## Worked example: maximum shift of a host atom and outward shift of the neighbours of point defects in crystals that contain silicon

For this exercise we take 17 point defects in crystals that contain silicon and tabulate their maximum shift of a host atom and outward shift of the neighbours, values that were calculated with Tersoff using LAMMPS.

```
crystal,crystal structure,defect,max. shift of a host atom (Å),mean outward shift of neighbours (Å)
Si3C,P-4m2,"Si-on-C antisite, cell of 32 atoms",0.354,0.35
Si9Ge,Cm,"Si vacancy (site 7 of 9), cell of 29 atoms",0.237,0.21
Si2Ge,Pm,"Si vacancy (site 1 of 8), cell of 23 atoms",0.212,0.20
SiGe,Pmma,"Si vacancy, −1.2% biaxial strain in the (100) plane, cell of 31 atoms",0.218,0.16
Si3Ge,Cm,"Si vacancy (site 6 of 9), cell of 23 atoms",0.810,0.16
Si11Ge3,R3m,"Si vacancy (site 7 of 11), cell of 41 atoms",0.253,0.14
Si7C,Cm,"Si vacancy (site 6 of 7), −0.75% biaxial strain in the (001) plane, cell of 31 atoms",0.532,0.08
SiGe2,C2/m,"Ge-on-Si antisite (next to 2 Ge and 2 Si), cell of 36 atoms",0.035,0.03
SiGe3,R-3m,"Ge-on-Si antisite, cell of 72 atoms",0.037,0.03
SiGe7,P3m1,"Si-on-Ge antisite (site 7 of 7), cell of 32 atoms",0.034,-0.03
Si5Ge3,Pmm2,"Si-on-Ge antisite (site 2 of 3), cell of 32 atoms",0.033,-0.03
Si3Ge5,P-43m,"Si-on-Ge antisite (next to 4 Ge), cell of 32 atoms",0.033,-0.03
Si5Ge2,R-3m,"Ge vacancy (next to 1 Ge and 3 Si), cell of 41 atoms",0.633,-0.14
Si4Ge,R3m,"Ge vacancy (site 1 of 2), cell of 29 atoms",0.625,-0.14
Si7Ge3,R3m,"Ge vacancy (site 3 of 3), cell of 29 atoms",0.540,-0.15
SiC,wurtzite,"C-on-Si antisite, cell of 36 atoms",0.278,-0.27
Si7Ge,R3,"Si vacancy (site 3 of 3), cell of 31 atoms",1.109,-0.39
```

The outward shift of the neighbours is largest for the Si-on-C antisite in Si3C, at 0.35 Å, and smallest for the Si vacancy in Si7Ge, at -0.39 Å. Sorting the crystals by outward shift of the neighbours leaves the maximum shift of a host atom scattered, so within this table the two are not clearly related.